**Crystals of space group P6_3/mmc that contain nitrogen and their Sommerfeld coefficient, quasiparticle mass enhancement and maximum instantaneous d-shell moment**

Below, the table shows the Sommerfeld coefficient, quasiparticle mass enhancement and maximum instantaneous d-shell moment of 10 crystals of space group P6_3/mmc that contain nitrogen, as we calculate them with PBEsol+DMFT in w2dynamics 1.1.5 on the bands of Quantum ESPRESSO 7.5. The calculations use crystal structures that we relax beforehand with r2SCAN. DMFT describes the paramagnet at 600 K. Unlike the other columns, the mean atomic mass is not a calculated result but follows from the formula.

```
crystal  mean atomic mass (u)  Sommerfeld coefficient γ (mJ/(K²·mol of atoms))  mass enhancement  max. instantaneous moment of a d shell (μB)
V2InN                   57.68                                              2.4              1.38                                          1.9
Ti2InN                  56.14                                              1.7              1.21                                          1.6
MoN                     54.98                                              1.0              1.11                                          1.7
Ti3GaN2                 40.22                                              2.1              1.20                                          1.5
V2AlN                   35.72                                              1.8              1.32                                          1.8
Ti2SiN                  34.46                                              1.0              1.15                                          1.6
Ti2AlN                  34.18                                              1.3              1.16                                          1.6
Ti3AlN2                 33.10                                              1.7              1.18                                          1.5
TiN                     30.94                                              1.4              1.17                                          1.4
MgVN2                   25.82                                              3.4              1.61                                          1.7
```

At 1.61, the quasiparticle mass enhancement of MgVN2 is the largest quasiparticle mass enhancement in the table. The smallest quasiparticle mass enhancement belongs to MoN, with 1.11. The quasiparticle mass enhancement and the Sommerfeld coefficient mostly rise together: a larger quasiparticle mass enhancement usually comes with a larger Sommerfeld coefficient. Ti2InN does not follow this trend. Its quasiparticle mass enhancement is larger than that of Ti3GaN2 (1.21 against 1.20), but its Sommerfeld coefficient is smaller (1.7 mJ/(K²·mol of atoms) against 2.1 mJ/(K²·mol of atoms)). Taking the 3 crystals that contain vanadium as one group, we obtain a mean quasiparticle mass enhancement of 1.44. The other crystals give 1.17.